Here are 7 crystals that contain zirconium together with their band gaps. These values are calculated, not measured: the method is PBE, and the program is FLEUR MaX-R8.1. The mean atomic mass needs no calculation of the electronic structure. The formula is enough to give it.

```
crystal	structure	band gap (eV)	mean atomic mass (u)
Ba2SrZr3O9	P-3m1	3.2	52.00
ZrHf	WC type	0.0	134.86
Zr2Al3In3	P-4m2	0.0	75.98
Sc4ZrTi2O12	R-3	3.0	29.41
ZrHf3O8	P4/mmm	3.5	62.89
ZrHf2MoN4	Pmm2	0.0	75.02
Zr2NiPtSn2	R3m	0.7	112.27
```

As a rule, a higher mean atomic mass tends to come with a smaller band gap in this table, though not in every case. An exception appears with ZrHf3O8 and Sc4ZrTi2O12. Although ZrHf3O8 has the higher mean atomic mass (62.89 u against 29.41 u), its band gap of 3.5 eV is larger than the 3.0 eV of Sc4ZrTi2O12. The 3 crystals that contain oxygen have a mean band gap of 3.2 eV. For the others, the mean is 0.2 eV. Band gaps calculated with PBE are usually smaller than measured ones.